**Computed elastic constant C44, maximum zone-centre phonon frequency without LO shift and Young's modulus for a set of crystals that contain vanadium**

For 12 crystals that contain vanadium, we report the elastic constant C44, maximum zone-centre phonon frequency without LO shift and Young's modulus as obtained from calculations with GFN1-xTB, run in tblite 0.8.0.

```
crystal,structure,C44 (GPa),"max. phonon at Γ, no LO shift (cm⁻¹)",Young's modulus (GPa)
ZrV3C4,Pm-3m,84.9,903,305
VC,rock salt,98.1,434,294
V3WC4,P-3m1,96.7,582,292
Ti3V2CN4,R-3m,114.3,514,292
HfV3C4,Pm-3m,76.3,888,292
TiVCN,P4/mmm,119.0,588,289
V4C3N,Pm-3m,97.0,503,286
V4CN3,Pm-3m,78.3,505,226
V5CN4,I4/m,70.4,526,206
HfV5CN5,P3m1,70.0,563,199
V2C,Fd-3m,46.9,502,115
Nb7V,I4/mmm,56.4,209,112
```

Across the table, crystals with a higher elastic constant C44 tend to have a higher Young's modulus as well, although the trend is not strict. An example that runs the other way is TiVCN, whose elastic constant C44 of 119.0 GPa is higher than the 84.9 GPa of ZrV3C4, while its Young's modulus, 289 GPa, is lower than the 305 GPa found for ZrV3C4. The elastic constant C44 is highest for TiVCN, with 119.0 GPa, and lowest for V2C, with 46.9 GPa.